Using VASP with HSEsol, band gaps were calculated for 9 crystals of space group I-4. The table gives the results. Before these calculations, all structures had been relaxed using r2SCAN. No calculation lies behind the mean atomic mass. It is fixed by the composition in the formula.

| crystal | mean atomic mass (u) | band gap (eV) |
|---|---|---|
| YV2InO8 | 36.13 | 3.5 |
| LiPbBO4 | 41.28 | 2.9 |
| Cu2AgAsS4 | 54.77 | 0.9 |
| MgCdGe2As4 | 72.71 | 1.0 |
| Al4InSb4P | 74.08 | 1.7 |
| Cu2ZnSnSe4 | 78.38 | 0.7 |
| GaIn4As5 | 90.36 | 0.4 |
| Sc2CdTe4 | 101.82 | 2.2 |
| AlGaInBiSb4 | 113.44 | 0.0 |

The mean atomic mass mostly runs against the band gap here, with some exceptions. Sc2CdTe4 and Cu2AgAsS4 go against this: Sc2CdTe4 has the larger band gap (2.2 eV against 0.9 eV), yet its mean atomic mass is higher, 101.82 u against 54.77 u.

Splitting the table, the 3 crystals that contain arsenic give a mean band gap of 0.8 eV, and the remaining ones 1.8 eV. At 3.5 eV, the band gap of YV2InO8 is the largest in the set, while AlGaInBiSb4 sits at the bottom with 0.0 eV.